PBEsol calculations in VASP give the gap between filled and empty levels, defect formation energy and maximum shift of a host atom of the 10 helium interstitials listed here.

| crystal | crystal structure | defect | gap between filled and empty levels (eV) | defect formation energy (eV) | max. shift of a host atom (Å) |
|---|---|---|---|---|---|
| NaLiTa2O6 | R3 | He interstitial, cell of 41 atoms | 4.46 | 0.98 | 0.139 |
| ZrO2 | Pnma | He interstitial, cell of 25 atoms | 4.26 | 0.01 | 0.007 |
| TiO2 | Pbcn | He interstitial, cell of 25 atoms | 2.56 | 1.74 | 0.091 |
| Na2CdSiO4 | C222_1 | He interstitial, cell of 33 atoms | 2.53 | 0.49 | 0.488 |
| MgTe | Imm2 | He interstitial, +0.5% biaxial strain in the (110) plane, cell of 33 atoms | 2.32 | 0.30 | 0.034 |
| B | R-3m | He interstitial, cell of 49 atoms | 1.29 | 1.45 | 0.048 |
| Ga4InN5 | I-4 | He interstitial, cell of 31 atoms | 1.24 | 2.07 | 0.045 |
| GaIn3P4 | P-43m | He interstitial, cell of 33 atoms | 0.81 | 0.64 | 0.026 |
| SnPb4Te3Se2 | R3m | He interstitial, cell of 31 atoms | 0.25 | 0.80 | 0.088 |
| InCuSe2 | P-4m2 | He interstitial, cell of 33 atoms | 0.00 | 0.64 | 0.087 |

The gap between filled and empty levels is largest for the He interstitial in NaLiTa2O6 and smallest for the He interstitial in InCuSe2, at 4.46 eV and 0.00 eV. The maximum shift of a host atom does not follow the gap between filled and empty levels in any clear way here.